Calculations with PBEsol in the unnamed code give the distance to the site's neighbours, substitution energy and change in volume per atom listed below for 14 chlorine-doped crystals.

\begin{tabular}{lrrrrr}
\hline
crystal & crystal structure & defect & mean distance to neighbours (Å) & substitution energy (eV) & change in volume (\%) \\
\hline
ZnAlNO & Pmc2\_1 & Cl-doped, cell of 32 atoms & 2.323 & 4.83 & 4.9 \\
K2TaSbO6 & Fm-3m & Cl-doped, cell of 40 atoms & 2.306 & 4.67 & 5.2 \\
CuPN2 & I-42d & Cl-doped, cell of 32 atoms & 2.164 & 4.59 & 5.4 \\
La2O3 & P-3m1 & Cl-doped, cell of 30 atoms & 2.718 & 4.57 & 3.5 \\
La3GaO & Pm-3m & Cl-doped, cell of 40 atoms & 2.638 & 4.20 & 3.1 \\
ZnWO4 & P2/c & Cl-doped, cell of 24 atoms & 2.278 & 3.31 & 6.6 \\
K3Ta2NbO9 & P4/mmm & Cl-doped, cell of 60 atoms & 2.403 & 2.99 & 1.9 \\
K2TiWO6 & Amm2 & Cl-doped, cell of 30 atoms & 2.529 & 1.91 & 5.0 \\
PbO2 & Pa-3 & Cl-doped, cell of 24 atoms & 2.607 & 0.79 & 4.9 \\
ZrTe & WC type & Cl-doped, cell of 36 atoms & 2.827 & 0.75 & -1.1 \\
PdS & P4\_2/m & Cl-doped, cell of 32 atoms & 2.406 & 0.53 & 0.7 \\
CdGeP2 & I-42d & Cl-doped, cell of 32 atoms & 2.740 & 0.19 & 1.6 \\
Cd4Hg2SeS5 & Cm & Cl-doped, cell of 36 atoms & 2.827 & 0.16 & 1.9 \\
Pd3Se4 & I4\_1/amd & Cl-doped, cell of 28 atoms & 2.567 & 0.11 & 0.0 \\
\hline
\end{tabular}

The table shows a tendency for the change in volume per atom to be smaller in crystals whose distance to the site's neighbours is larger. One exception concerns Cl-doped La2O3 and Cl-doped PdS. The distance to the site's neighbours is larger for Cl-doped La2O3 (2.718 Å) than for Cl-doped PdS (2.406 Å), while the change in volume per atom of Cl-doped La2O3, at 3.5 %, is larger than that of Cl-doped PdS, at 0.7 %.

The defects are neutral, and their energies refer to atoms exchanged with the pure elements.